Change in volume per atom, distance to the site's neighbours and substitution energy for a set of antimony-doped crystals

All change in volume per atom, distance to the site's neighbours and substitution energy values in the following table come from MACE-MPA-0 calculations in MACE 0.3.16. The table covers 11 antimony-doped crystals.

| crystal | crystal structure | defect | change in volume (%) | mean distance to neighbours (Å) | substitution energy (eV) |
|---|---|---|---|---|---|
| Nb3Pb | Pm-3n | Sb-doped, cell of 32 atoms | -0.33 | 2.946 | -1.692 |
| La5Pb3 | P6_3/mcm | Sb-doped, cell of 32 atoms | -0.59 | 3.566 | -1.173 |
| SiGe3Sn2 | P3m1 | Sb-doped, cell of 36 atoms | 0.17 | 2.836 | 0.067 |
| Si3Sn | R3m | Sb-doped, cell of 28 atoms | 1.95 | 2.731 | 0.212 |
| HfSn3S8 | R-3m | Sb-doped, cell of 24 atoms | 0.63 | 2.610 | 0.723 |
| Ti3Co3SiGe2 | P-6 | Sb-doped, cell of 27 atoms | 2.00 | 2.674 | 0.939 |
| ZnSnO3 | R3c | Sb-doped, cell of 40 atoms | 2.86 | 2.277 | 2.041 |
| Zn5TeSe2S2 | Imm2 | Sb-doped, cell of 30 atoms | 1.74 | 2.577 | 2.155 |
| AlGaCdS4 | P2 | Sb-doped, cell of 28 atoms | 2.26 | 2.731 | 2.210 |
| KMgF3 | cubic perovskite | Sb-doped, cell of 35 atoms | 6.82 | 2.247 | 6.299 |
| HfN | rock salt | Sb-doped, cell of 54 atoms | 1.20 | 2.343 | 7.396 |

On the whole, substitution energy falls as distance to the site's neighbours rises in this table, though not in every case. There are exceptions, such as Sb-doped AlGaCdS4 and Sb-doped HfSn3S8: Sb-doped AlGaCdS4 has the larger distance to the site's neighbours (2.731 Å against 2.610 Å), yet its substitution energy is higher (2.210 eV against 0.723 eV). The largest distance to the site's neighbours in the table belongs to Sb-doped La5Pb3 (3.566 Å), the smallest to Sb-doped KMgF3 (2.247 Å). With distance to the site's neighbours values of 2.277 Å and 2.247 Å, Sb-doped ZnSnO3 and Sb-doped KMgF3 are hard to tell apart by distance to the site's neighbours. Their substitution energy separates them clearly, 2.041 eV against 6.299 eV.

Each defect is neutral, and its energy counts atoms as exchanged with the pure elements.